# Results for films with (111) faces: mean nearest-neighbour distance and work function

Here you'll find 7 films with (111) faces. For each, the mean nearest-neighbour distance and work function were calculated with PBE in SIESTA 5.4.2.

```
crystal        crystal structure                     film  mean nearest-neighbour distance (Å)  work function (eV)
Sr3Ca(111)                     –  14 Å, Ca at the surface                                3.948               1.124
Au(111)                        –  12 Å, Au at the surface                                2.902               5.440
Y2In3Pb3(111)                  –  11 Å, Pb at the surface                                3.234               3.440
Au3Pt2(111)                    –  12 Å, Pt at the surface                                2.879               5.971
Al(111)                      fcc                   21.0 Å                                2.848               3.801
PdPt3(111)            Cu3Au type                    4.6 Å                                2.757               5.461
In(111)                        –   9 Å, In at the surface                                3.249               3.595
```

Au3Pt2(111) comes out on top for work function with 5.971 eV, while Sr3Ca(111) sits at the bottom with 1.124 eV. In most cases, the crystals with a larger mean nearest-neighbour distance show a smaller work function. Au(111) doesn't follow this tendency: its mean nearest-neighbour distance is larger than that of Al(111) (2.902 Å against 2.848 Å), yet its work function is larger (5.440 eV against 3.801 eV). With a mean nearest-neighbour distance of 2.879 Å for Au3Pt2(111) and 2.848 Å for Al(111), the two are almost level, yet their values of work function differ clearly, at 5.971 eV and 3.801 eV.